## A look at maximum shift of a host atom, defect formation energy and outward shift of the neighbours in nitrogen vacancies in crystals that contain nitrogen

Here 9 nitrogen vacancies in crystals that contain nitrogen are set side by side by their maximum shift of a host atom, defect formation energy and outward shift of the neighbours. Every value was computed with PET-OMat-S using UPET 0.3.1.

```
crystal     crystal structure                                              defect  max. shift of a host atom (Å)  defect formation energy (eV)  mean outward shift of neighbours (Å)
B2AsN                   P-4m2                         N vacancy, cell of 31 atoms                           0.40                           3.2                                   0.3
Y3Sc5N8                  Pmm2           N vacancy (site 1 of 6), cell of 31 atoms                           0.09                           3.4                                   0.1
TiN                 NiAs type                         N vacancy, cell of 47 atoms                           0.10                           2.8                                   0.1
ZrHf5TiN7                 R3m           N vacancy (site 5 of 7), cell of 41 atoms                           0.05                           3.4                                   0.0
VMoN2                P6_3/mmc                         N vacancy, cell of 31 atoms                           0.04                           2.2                                   0.0
Hf2Ti2NbN5               Imm2           N vacancy (site 5 of 5), cell of 49 atoms                           0.08                           2.5                                   0.0
NbMoN2                  P-6m2                         N vacancy, cell of 35 atoms                           0.06                           1.8                                   0.0
Ta5NbN6                    Pm           N vacancy (site 1 of 6), cell of 23 atoms                           0.07                           2.8                                   0.0
WMoN2                    P3m1  N vacancy (next to 1 Mo and 3 W), cell of 35 atoms                           0.20                           1.5                                  -0.1
```

Broadly speaking, a larger outward shift of the neighbours goes hand in hand with a higher defect formation energy in this table. The N vacancy in TiN and the N vacancy in ZrHf5TiN7 go against the tendency: the N vacancy in TiN has the larger outward shift of the neighbours of the two (0.1 Å against 0.0 Å), while its defect formation energy is lower (2.8 eV against 3.4 eV). Taken as a group, the 3 crystals that contain molybdenum reach an average defect formation energy of 1.8 eV, whereas the rest average 3.0 eV. Each defect is neutral, and its energy is given for atoms traded with the pure elements.